For 13 crystals of space group P-4 we compute the formation energy, band gap and mean nearest-neighbour distance with PBEsol in VASP. The table gives the values.

```
crystal,formation energy (eV/atom),band gap (eV),mean nearest-neighbour distance (Å)
Sr3CaHf2Sn2O12,-2.925,4.110,2.1520
Ti3SnO8,-2.614,3.597,1.8130
TaNb2PO10,-2.602,2.856,1.7208
Na3LiGa4S8,-0.969,2.721,2.3752
TaNb2VO10,-2.656,2.091,1.7826
Ta3VO10,-2.730,2.060,1.8007
Sr3CaTi2Pb2O12,-2.505,1.758,2.0872
Na6AsPS8,-0.839,1.606,2.3920
Ge3SnSe8,-0.231,1.329,2.3888
TaNb2BiO10,-2.180,0.523,1.8879
Ta3VS10,-0.601,0.349,2.2104
InCuSeS,-0.457,0.000,2.3714
V2WMoO10,-2.199,0.000,1.7304
```

The mean nearest-neighbour distance spans from 1.7208 Å for TaNb2PO10 to 2.3920 Å for Na6AsPS8. In most cases a larger mean nearest-neighbour distance comes with a higher formation energy. A case that does not fit is the comparison of Sr3CaHf2Sn2O12 (mean nearest-neighbour distance 2.1520 Å, formation energy -2.925 eV/atom) with V2WMoO10 (mean nearest-neighbour distance 1.7304 Å, formation energy -2.199 eV/atom), where the larger mean nearest-neighbour distance is accompanied by a lower formation energy. Ta3VO10 and TaNb2PO10 also depart from the tendency. Ta3VO10 has the larger mean nearest-neighbour distance of the two, at 1.8007 Å against 1.7208 Å, yet its formation energy of -2.730 eV/atom is lower than the -2.602 eV/atom of TaNb2PO10.